**Calculated maximum gap near the Fermi level, change in volume per atom and maximum atomic spin moment for point defects in crystals that contain tin**

Listed below are 9 point defects in crystals that contain tin with their maximum gap near the Fermi level, change in volume per atom and maximum atomic spin moment, all calculated in the unnamed plane-wave code with r2SCAN.

| crystal | crystal structure | defect | max. gap near the Fermi level (eV) | change in volume (%) | max. spin moment of an atom (μB) |
|---|---|---|---|---|---|
| Rb2SnCl6 | Fm-3m | Ga-doped, cell of 36 atoms | 2.958 | −1.52 | 0.106 |
| ZnSnF6 | R-3 | Ga-doped, cell of 32 atoms | 4.657 | −3.66 | 0.113 |
| Al4SnO8 | C2/m | 8.33% Pb | 2.073 | 5.12 | 0.147 |
| SiGeSn2O8 | Cmm2 | Nb-doped, cell of 48 atoms | 1.906 | −0.05 | 0.451 |
| BaSnP2O8 | C2/m | 25% Si | 4.215 | 1.49 | 0.543 |
| HfSnO4 | Pmma | 6.25% N | 1.622 | 0.69 | 0.676 |
| Ca2SnO4 | Pbam | V-doped, cell of 28 atoms | 1.515 | −2.20 | 0.848 |
| SnO2 | Pbcn | 25% Mn | 1.933 | −5.99 | 2.647 |
| Ba2TiSnO6 | Fm-3m | Fe-doped, cell of 40 atoms | 1.447 | −0.32 | 3.368 |

Of the crystals listed, Al4SnO8 with 8.33% Pb has the largest change in volume per atom, at 5.12 %, and SnO2 with 25% Mn the smallest, at −5.99 %. In this table, the maximum atomic spin moment and the change in volume per atom show no clear relation.